### Crystals of space group Cmcm: minimum direct gaps

We calculated the minimum direct gaps of 10 crystals of space group Cmcm. The method was HSE06@PBE, and the program was GPAW. The crystal structures were relaxed beforehand with PBE. The mean atomic mass is given for reference. It is obtained from the formula, not from the calculations.

```
crystal    mean atomic mass (u)  minimum direct gap (eV)
NaBF4                      18.3                   10.318
CaLiF3                     20.8                    8.782
LaLu2NbO7                  63.1                    5.036
LiTaO3                     47.2                    5.608
Al2SiO5                    20.3                    7.256
NaNbO3                     32.8                    3.551
KTaO3                      53.6                    5.872
TaNbO5                     50.6                    3.146
NaTaO3                     50.4                    5.684
RbNaSe                     62.5                    2.015
```

- Of all crystals listed, NaBF4 has the largest minimum direct gap (10.318 eV). RbNaSe has the smallest minimum direct gap (2.015 eV).
- Mean atomic mass and minimum direct gap tend to move in opposite directions. Where the mean atomic mass is higher, the minimum direct gap is usually smaller.
- The trend does not hold for KTaO3 and NaNbO3. KTaO3 has a higher mean atomic mass than NaNbO3 (53.6 u and 32.8 u). Its minimum direct gap of 5.872 eV is still larger than the 3.551 eV of NaNbO3.
- Consider LiTaO3 5.608 eV, NaTaO3 5.684 eV, KTaO3 5.872 eV. Here one element is replaced by the next one down its group, and the minimum direct gap increases every time.
- Splitting the table helps here. The 3 crystals that contain niobium average 3.911 eV in minimum direct gap, and the rest average 6.505 eV.